Table of distance to the site's neighbours, change in volume per atom and gap between filled and empty levels: point defects in crystals that contain oxygen

The following 9 point defects in crystals that contain oxygen were calculated with r2SCAN in the unnamed code, and the table reports their distance to the site's neighbours, change in volume per atom and gap between filled and empty levels.

| crystal | crystal structure | defect | mean distance to neighbours (Å) | change in volume (%) | gap between filled and empty levels (eV) |
|---|---|---|---|---|---|
| PbO2 | Pa-3 | 12.5% Ge | 1.960 | −4.46 | 0.07 |
| Zn2CdO3 | Cmc2_1 | Ga-doped, cell of 24 atoms | 1.883 | 0.40 | 0.00 |
| ZrO2 | P4_2/nmc | Ru-doped, cell of 48 atoms | 1.965 | 0.73 | 0.81 |
| InCuO2 | R-3m | Sn-doped, cell of 28 atoms | 2.108 | 0.85 | 0.00 |
| LiAlO2 | P4_12_12 | Co-doped, cell of 32 atoms | 1.853 | 1.10 | 0.90 |
| Mg2GeO4 | spinel | S-doped, cell of 56 atoms | 2.094 | 2.70 | 2.94 |
| GaInO3 | P6_3/mmc | S-doped, cell of 30 atoms | 2.385 | 4.13 | 1.86 |
| In2O3 | R-3c | P-doped, cell of 30 atoms | 2.571 | 5.10 | 0.14 |
| SrSnO3 | Imma | 16.7% S | 2.481 | 12.46 | 1.54 |

A larger distance to the site's neighbours usually goes with a larger change in volume per atom in this table. A case that does not fit is the comparison of PbO2 with 12.5% Ge (distance to the site's neighbours 1.960 Å, change in volume per atom −4.46 %) with Co-doped LiAlO2 (distance to the site's neighbours 1.853 Å, change in volume per atom 1.10 %), where the larger distance to the site's neighbours is accompanied by a smaller change in volume per atom. Of the crystals in the table, 3 contain indium. Their mean distance to the site's neighbours is 2.355 Å, while that of the rest is 2.039 Å.